Work function and density of states near the Fermi level for a set of films that contain gold

Below are 9 films that contain gold with their work function and density of states near the Fermi level. The values come from calculations with HSE06, run in the unnamed code. The structures come from an earlier relaxation with r2SCAN.

```
crystal         crystal structure    film  work function (eV)  DOS within 0.2 eV of the Fermi level (states/eV per atom)
Nb8Au(110)                 I4/mmm   6.8 Å               4.508                                                        0.9
Zr4AgAu(110)               P4/mmm   9.2 Å               3.820                                                        1.0
Ta8Au(110)                 I4/mmm  13.6 Å               4.820                                                        0.8
Ag3Au2(10-11)                R-3m   9.9 Å               4.446                                                        0.3
V8Au(110)                  I4/mmm  12.5 Å               4.635                                                        0.8
Zn5Au(10-10)                P-62m   4.1 Å               3.907                                                        0.3
TiAu4(100)                   I4/m   9.7 Å               5.024                                                        0.5
LaCuAuGe2(100)              I-4m2   6.4 Å               3.914                                                        0.4
Sc3AuRu2(110)              P4/mmm   9.2 Å               3.968                                                        0.5
```

In this table, the density of states near the Fermi level does not follow the work function in any clear way.